## Crystals that contain barium and their calculated band gaps

The table summarizes the band gaps computed for 13 crystals that contain barium, using the LDA method as implemented in the unnamed plane-wave code. The mean atomic mass is not a calculated result but follows directly from the chemical formula.

| crystal | structure | band gap (eV) | mean atomic mass (u) |
|---|---|---|---|
| BaSr | Cmmm | 0.0 | 112.48 |
| BaSi2 | P-3m1 | 0.0 | 64.50 |
| BaO2 | I4/mmm | 1.9 | 56.44 |
| BaPtP | P2_13 | 0.0 | 121.13 |
| BaH2 | P6_3/mmc | 1.7 | 46.45 |
| BaTe | CsCl type | 0.5 | 132.47 |
| BaRe2 | P6/mmm | 0.0 | 169.92 |
| BaF2 | fluorite | 6.8 | 58.44 |
| BaCu2S2 | Pnma | 0.9 | 65.71 |
| BaTiO3 | C222_1 | 1.9 | 46.64 |
| BaC2 | I4/mmm | 1.2 | 53.78 |
| BaMgSbF | P4/nmm | 1.1 | 75.60 |
| BaZrO3 | cubic perovskite | 3.2 | 55.31 |

A broad inverse correlation between mean atomic mass and band gap is observed, with a higher mean atomic mass mostly going together with a smaller band gap. One counterexample is found in BaF2, whose mean atomic mass is higher than that of BaH2 (58.44 u against 46.45 u) while its band gap is larger (6.8 eV against 1.7 eV). The band gaps calculated with LDA are expected to be smaller than those found in experiment.